**Shear modulus, longitudinal speed of sound and bulk modulus, crystals that contain titanium**

The shear modulus, longitudinal speed of sound and bulk modulus of 11 crystals that contain titanium were calculated with PET-OMAD-S, using UPET, and are given in the table. Calculations like these say nothing on whether all the crystals can be made. Some of them exist only on paper.

| crystal | shear modulus (GPa) | longitudinal speed of sound (km/s) | bulk modulus (GPa) |
|---|---|---|---|
| TiVB2 (Amm2) | 186.4 | 9.5 | 218 |
| TiMoCN (R3m) | 161.5 | 8.3 | 286 |
| ZrTiVN3 (P-3m1) | 129.6 | 8.2 | 263 |
| Ti2NCl (P-6m2) | 108.8 | 7.5 | 141 |
| TiSO (P2_13) | 55.5 | 7.4 | 151 |
| TiNiSi (half-Heusler) | 96.2 | 7.3 | 154 |
| Hf3Ti4N7 (C2/m) | 151.1 | 7.0 | 260 |
| TiMoC (I-4m2) | 81.5 | 6.5 | 181 |
| HfTi2SiC4 (P3m1) | 41.7 | 6.2 | 161 |
| Na2TiWO6 (R3) | 48.6 | 5.7 | 117 |
| Ti2Ag (I4/mmm) | 31.7 | 4.6 | 104 |

Of all entries, TiVB2 has the highest shear modulus, 186.4 GPa, and Ti2Ag the lowest shear modulus, 31.7 GPa. Crystals with a higher longitudinal speed of sound mostly have a higher shear modulus, with some exceptions. Ti2NCl and Hf3Ti4N7 go against this: Ti2NCl has the higher longitudinal speed of sound (7.5 km/s against 7.0 km/s) but the lower shear modulus (108.8 GPa against 151.1 GPa). Shear modulus averages 137.8 GPa over the 4 crystals that contain nitrogen and 77.4 GPa over the remaining ones.